### Calculated band gap and effective hole mass for crystals of four elements

Calculations with rev-vdW-DF2 in VASP 6.6.1 gave the band gap and effective hole mass of the 18 crystals of four elements listed here. The crystal structures had been relaxed beforehand with PBEsol. Unlike the other columns, the mean atomic mass was derived from the formula rather than calculated.

| crystal | structure | band gap (eV) | hole mass (mₑ) | mean atomic mass (u) |
|---|---|---|---|---|
| K2Hg3Ge2S8 | C2 | 1.4 | 0.829 | 72.11 |
| Ca12AsP3N4 | Pm | 1.1 | 0.396 | 35.24 |
| ScTaPb2O6 | Amm2 | 2.8 | 0.584 | 73.63 |
| GaInC3N6 | R3c | 2.0 | 1.948 | 27.69 |
| SiGe2SnO8 | Immm | 2.0 | 1.358 | 35.00 |
| MgZn2CdTe4 | Pm | 1.0 | 0.265 | 97.23 |
| NaMgVO4 | Cmcm | 3.6 | 2.721 | 23.18 |
| Cs2Pb2Br5Cl | Fmm2 | 1.8 | 0.229 | 111.52 |
| Ge3TeSeS | Cm | 0.3 | 0.071 | 76.09 |
| Ca6AsPN2 | Pmn2_1 | 1.0 | 0.347 | 37.44 |
| Mg2ZnCdTe4 | Pm | 1.5 | 0.358 | 92.10 |
| MgGa2TeSe3 | P1 | 1.6 | 0.342 | 75.47 |
| HfTiPb2O6 | R3m | 2.6 | 0.625 | 73.68 |
| K2Hg3Pb2S8 | C2 | 0.8 | 0.928 | 90.06 |
| Sc2GaInO6 | P-3m1 | 2.2 | 0.708 | 37.04 |
| MgGa2Te2Se2 | C2 | 1.4 | 0.269 | 82.41 |
| MgGa2Te3Se | P1 | 1.5 | 0.311 | 89.36 |
| Ca12As3PN4 | Pm | 0.9 | 0.302 | 39.64 |

A higher mean atomic mass mostly went together with a smaller effective hole mass. Not every crystal followed this tendency. K2Hg3Pb2S8, with a mean atomic mass of 90.06 u, had a higher mean atomic mass than Ca12As3PN4 (39.64 u), yet its effective hole mass of 0.928 mₑ was larger than the 0.302 mₑ of Ca12As3PN4.